Below are calculated values for 9 crystals that contain cobalt. The table gives the density, minimum optical phonon frequency and maximum zone-centre phonon frequency without LO shift, computed with PET-OMat-S in UPET.

```
crystal	structure	density (g/cm³)	min. optical phonon at Γ (cm⁻¹)	max. phonon at Γ, no LO shift (cm⁻¹)
FeCoNiPt	Pm	12.332	57.54	261.13
Co3NiSn2	Amm2	9.377	56.32	235.90
MnInFeCo	F-43m	8.809	160.12	238.77
Zr2InCoNi	Cmmm	8.002	95.25	237.99
CoAgGe2	Pmn2_1	7.676	39.25	294.70
Co2GeP	P-6m2	7.167	164.69	325.74
TiAlCoMo	F-43m	6.658	108.05	326.51
Lu2Al8Co	P4/mmm	5.401	89.57	372.96
CoSi2	P4/mmm	5.018	194.38	502.68
```

In general, a higher density goes with a lower maximum zone-centre phonon frequency without LO shift. An exception to the trend: FeCoNiPt has a higher density than Zr2InCoNi (12.332 g/cm³ against 8.002 g/cm³), but a higher maximum zone-centre phonon frequency without LO shift (261.13 cm⁻¹ against 237.99 cm⁻¹).